Formation energy, net spin moment per atom and band gap for crystals that contain oxygen

I computed formation energy, net spin moment per atom and band gap for 11 crystals that contain oxygen with PBEsol, using SIESTA 5.4.2. The results are in the table. Measured band gaps are usually larger than those from PBEsol.

| crystal | formation energy (eV/atom) | net moment per atom (μB) | band gap (eV) |
|---|---|---|---|
| Hf3VO8 (P-4m2) | -3.2763 | 0.1 | 0.0 |
| VO2 (C2/m) | -2.5470 | 0.3 | 0.0 |
| Ca3TiCoO6 (R-3c) | -2.8060 | 0.3 | 0.0 |
| MnO2 (I4_1/amd) | -1.6911 | 1.0 | 0.0 |
| Sr3Fe2O5 (Immm) | -2.2880 | 0.5 | 0.0 |
| BaYFeCuO5 (P4mm) | -2.3010 | 0.5 | 0.0 |
| LaRu2BiO6 (R32) | -1.6769 | 0.2 | 0.0 |
| Li2Ni3SbO8 (R-3m) | -1.2761 | 0.2 | 0.0 |
| HfTiVMoO8 (P2) | -2.7398 | 0.2 | 0.0 |
| K3VBi2O9 (P4/mmm) | -1.4354 | 0.1 | 0.0 |
| LaTiTaNbO8 (P2) | -3.0780 | 0.1 | 0.0 |

In this table the net spin moment per atom does not follow the formation energy in any clear way. MnO2 and LaRu2BiO6 have nearly the same formation energy, -1.6911 eV/atom and -1.6769 eV/atom, but clearly different net spin moments per atom: 1.0 μB and 0.2 μB. Mean formation energy: -2.8746 eV/atom for the 3 crystals that contain titanium, -2.0615 eV/atom for the rest. The formation energy is highest for Li2Ni3SbO8, with -1.2761 eV/atom, and lowest for Hf3VO8, with -3.2763 eV/atom.